We calculated the density, elastic constant C13, mean nearest-neighbour distance and minimum direct gap of 9 crystals that contain scandium with LDA in SIESTA. The results are collected in the table below.

```
crystal   structure  density (g/cm³)  C13 (GPa)  mean nearest-neighbour distance (Å)  minimum direct gap (eV)
Sc2InN3       P-3m1              6.0        111                               2.2315                    2.066
YSc2InN4      I-4m2              6.0        116                               2.2220                    0.591
Sc2GaN3       P-3m1              5.4        109                               2.1710                    1.929
Sc2Te2Se        R3m              5.4         18                               2.7470                    0.967
ScInSe3    P6_3/mmc              5.2         33                               2.6203                    0.146
ScGaSb2        P3m1              4.8         40                               2.6846                    0.778
Sc2AlN3       P-3m1              4.4        105                               2.1384                    1.698
MgScSe2I      I-4m2              4.2         46                               2.6220                    1.765
MgScS2I       I-4m2              3.4         53                               2.5252                    1.986
```

In general, the elastic constant C13 is lower where the mean nearest-neighbour distance is larger, although there are exceptions. Sc2InN3 and Sc2AlN3 do not follow this tendency. Sc2InN3 has the larger mean nearest-neighbour distance (2.2315 Å against 2.1384 Å), but its elastic constant C13 is higher (111 GPa against 105 GPa). Split the table in two groups. The 4 crystals that contain nitrogen have a mean elastic constant C13 of 110 GPa, and all others have a mean of 38 GPa. Consider the series Sc2AlN3 105 GPa, Sc2GaN3 109 GPa, Sc2InN3 111 GPa. One element is replaced by the next one down the same group, and each time the elastic constant C13 increases. YSc2InN4 has the highest elastic constant C13, 116 GPa. Sc2Te2Se has the lowest, 18 GPa.